For 8 films with (010) faces that contain iridium, the mean nearest-neighbour distance and surface energy were calculated with PET-OMAD-S using UPET, and the results are collected in the table.

```
crystal        crystal structure    film  mean nearest-neighbour distance (Å)  surface energy (J/m²)
TiIrO4(010)                 Cmmm   9.8 Å                                1.926                  0.924
IrWO4(010)                  Cmmm   6.7 Å                                1.956                  1.072
TiIrSi2(010)              P2_1/m   6.0 Å                                2.406                  1.647
PtIrSiGe(010)             Pmc2_1  12.2 Å                                2.402                  2.065
PtIrSi2(010)              Pmc2_1   6.1 Å                                2.315                  2.093
Pd2RhIr(010)                C2/m   4.1 Å                                2.579                  2.354
PtIr3(010)                  Pmmn   3.8 Å                                2.595                  2.752
RhIr3(010)                  C2/m   4.1 Å                                2.539                  3.103
```

Across the table, the mean nearest-neighbour distance was generally larger for crystals whose surface energy was higher. Comparing PtIrSi2(010) with TiIrSi2(010) went against the tendency: the surface energy of PtIrSi2(010) was higher (2.093 J/m² against 1.647 J/m²), yet its mean nearest-neighbour distance was smaller (2.315 Å against 2.406 Å). PtIr3(010) gave the largest mean nearest-neighbour distance of all the crystals listed (2.595 Å), and TiIrO4(010) gave the smallest mean nearest-neighbour distance (1.926 Å).